## Results for hydrogen interstitials in crystals that contain oxygen: maximum shift of a host atom, maximum gap near the Fermi level, defect formation energy and maximum atomic spin moment

For each of 9 hydrogen interstitials in crystals that contain oxygen, the table gives the maximum shift of a host atom, maximum gap near the Fermi level, defect formation energy and maximum atomic spin moment as calculated with PBEsol in Quantum ESPRESSO.

<table>
<tr><th>crystal</th><th>crystal structure</th><th>defect</th><th>max. shift of a host atom (Å)</th><th>max. gap near the Fermi level (eV)</th><th>defect formation energy (eV)</th><th>max. spin moment of an atom (μB)</th></tr>
<tr><td>Zr3TiO8</td><td>I-42m</td><td>H interstitial, cell of 25 atoms</td><td>0.36</td><td>3.330</td><td>1.87</td><td>0.35</td></tr>
<tr><td>Na3Cr3GeO8</td><td>P2/m</td><td>H interstitial, cell of 31 atoms</td><td>0.52</td><td>0.800</td><td>1.44</td><td>2.61</td></tr>
<tr><td>Cr2O3</td><td>R-3c</td><td>H interstitial, cell of 41 atoms</td><td>0.41</td><td>0.894</td><td>1.67</td><td>2.42</td></tr>
<tr><td>ZrMnO3</td><td>R-3</td><td>H interstitial, cell of 41 atoms</td><td>0.66</td><td>0.664</td><td>1.90</td><td>3.93</td></tr>
<tr><td>LiNbO3</td><td>R-3</td><td>H interstitial, cell of 41 atoms</td><td>0.35</td><td>3.118</td><td>1.03</td><td>0.19</td></tr>
<tr><td>Y2O3</td><td>P-3m1</td><td>H interstitial, cell of 31 atoms</td><td>1.03</td><td>3.777</td><td>2.49</td><td>0.06</td></tr>
<tr><td>MgO</td><td>rock salt</td><td>H interstitial, cell of 33 atoms</td><td>0.11</td><td>2.222</td><td>3.68</td><td>0.40</td></tr>
<tr><td>TiO2</td><td>Pnma</td><td>H interstitial, cell of 25 atoms</td><td>0.03</td><td>2.947</td><td>2.24</td><td>0.81</td></tr>
<tr><td>WO3</td><td>ReO3 type</td><td>H interstitial, cell of 33 atoms</td><td>0.00</td><td>0.290</td><td>2.35</td><td>0.77</td></tr>
</table>

Where the maximum gap near the Fermi level is larger, the maximum atomic spin moment is mostly smaller. An exception to this is the H interstitial in Na3Cr3GeO8. Its maximum gap near the Fermi level (0.800 eV) is larger than that of the H interstitial in WO3 (0.290 eV), yet its maximum atomic spin moment (2.61 μB) is larger than the 0.77 μB of the H interstitial in WO3.

I treat the defects as neutral and give their energies for atoms exchanged with the pure elements.